Calculated volume per atom and density of crystals that contain hydrogen

Listed below are 10 crystals that contain hydrogen together with their volume per atom and density, as calculated with PBE in VASP. The mean atomic mass is included for reference. It comes from the formula, not from the calculations.

| crystal | structure | volume per atom (Å³) | mean atomic mass (u) | density (g/cm³) |
|---|---|---|---|---|
| Al2H | P-6m2 | 13.38 | 18.32 | 2.27 |
| PtH2 | CdI2 type | 11.19 | 65.70 | 9.75 |
| TlH4 | Fd-3m | 10.83 | 41.68 | 6.39 |
| ZrPb3H | Pm-3m | 23.07 | 142.77 | 10.28 |
| Pb4H | Pm-3m | 26.41 | 165.96 | 10.44 |
| Sn2H3Br | P6/mmm | 16.08 | 53.39 | 5.51 |
| Zr3H | Cmcm | 17.79 | 68.67 | 6.41 |
| BiH3 | Pm-3n | 10.00 | 53.00 | 8.80 |
| ZrH6 | Pm-3m | 5.46 | 13.90 | 4.23 |
| RbH2 | Cm | 21.20 | 29.16 | 2.28 |

- Crystals with a larger volume per atom mostly show a higher mean atomic mass too, even if a few do not follow this pattern.
- One exception is RbH2: its volume per atom of 21.20 Å³ is larger than that of PtH2 (11.19 Å³), but its mean atomic mass, 29.16 u, is lower than the 65.70 u of PtH2.
- A further exception involves Al2H and BiH3: Al2H has the larger volume per atom (13.38 Å³ against 10.00 Å³), yet its mean atomic mass is lower than that of BiH3 (18.32 u against 53.00 u).
- The volume per atom is largest for Pb4H (26.41 Å³) and smallest for ZrH6 (5.46 Å³).

As a rule, PBE slightly overestimates volumes, which makes the calculated densities slightly too low.